### Crystals of space group P3m1: Fermi velocity and density of states near the Fermi level

PW91 calculations in FLEUR MaX-R8.1 gave the Fermi velocity and density of states near the Fermi level listed here for 8 crystals of space group P3m1. The structures were relaxed beforehand with PBEsol, a different method.

```
crystal	mean Fermi velocity (×10⁵ m/s)	DOS within 0.2 eV of the Fermi level (states/eV per atom)
Co2RhRu	3.660	1.053
TiVCN	2.137	0.795
TiTaCN	2.579	0.731
TiNbCN	2.440	0.723
TaMoN	5.529	0.618
NbVCN	3.562	0.505
TaNbN	6.423	0.378
AlCuAg2	8.692	0.280
```

At 8.692 ×10⁵ m/s, the Fermi velocity of AlCuAg2 is the highest in the table. At 2.137 ×10⁵ m/s, that of TiVCN is the lowest. Density of states near the Fermi level and Fermi velocity mostly run opposite: a higher density of states near the Fermi level usually comes with a lower Fermi velocity. Not all crystals follow this. Co2RhRu has a higher density of states near the Fermi level than TiNbCN (1.053 states/eV per atom against 0.723 states/eV per atom) but a higher Fermi velocity (3.660 ×10⁵ m/s against 2.440 ×10⁵ m/s). Down the group, the Fermi velocity rises step by step: TiVCN 2.137 ×10⁵ m/s, TiNbCN 2.440 ×10⁵ m/s, TiTaCN 2.579 ×10⁵ m/s.